### Table of change in volume per atom and distance to the site's neighbours for bromine-doped crystals

The table lists the change in volume per atom and distance to the site's neighbours of 14 bromine-doped crystals, calculated with MACE-MPA-0 in MACE.

| crystal | crystal structure | defect | change in volume (%) | mean distance to neighbours (Å) |
|---|---|---|---|---|
| MgZn2O3 | Cmc2_1 | Br-doped, cell of 24 atoms | 6.032 | 2.4549 |
| LaNiO3 | R-3c | Br-doped, cell of 40 atoms | 3.336 | 2.2283 |
| MnIn2O4 | spinel | Br-doped, cell of 28 atoms | 3.022 | 2.6708 |
| ThN | rock salt | Br-doped, cell of 32 atoms | 2.680 | 2.8025 |
| CdCuAgSiS4 | I-4 | Br-doped, cell of 32 atoms | 1.968 | 2.8627 |
| Zn3TeSeS | P3m1 | Br-doped, cell of 36 atoms | 1.466 | 2.7640 |
| Al2CuAsSe2 | I-4m2 | Br-doped, cell of 30 atoms | 1.415 | 2.8761 |
| Mg3SeS2 | C2/m | Br-doped, +2% biaxial strain in the (11-20) plane, cell of 24 atoms | 0.886 | 2.8020 |
| LiGaS2 | I-42d | Br-doped, cell of 32 atoms | 0.642 | 2.6248 |
| MgZnSe2 | P3m1 | Br-doped, cell of 32 atoms | 0.386 | 2.8316 |
| PdTe | NiAs type | Br-doped, cell of 48 atoms | -0.105 | 2.9079 |
| BaTe | CsCl type | Br-doped, cell of 32 atoms | -0.123 | 3.7653 |
| BaI2 | P-62m | Br-doped, cell of 27 atoms | -0.599 | 3.3429 |
| SrI2 | Pnma | Br-doped, cell of 24 atoms | -0.845 | 3.1309 |

In most cases, a crystal whose change in volume per atom is larger has a smaller distance to the site's neighbours. An exception: Br-doped ThN, with a larger change in volume per atom than Br-doped LiGaS2 (2.680 % against 0.642 %), has a distance to the site's neighbours of 2.8025 Å, which is larger than the 2.6248 Å of Br-doped LiGaS2. Br-doped CdCuAgSiS4 and Br-doped Mg3SeS2 deviate too: the larger change in volume per atom belongs to Br-doped CdCuAgSiS4 (1.968 %, against 0.886 % for Br-doped Mg3SeS2), but so does the larger distance to the site's neighbours (2.8627 Å, against 2.8020 Å).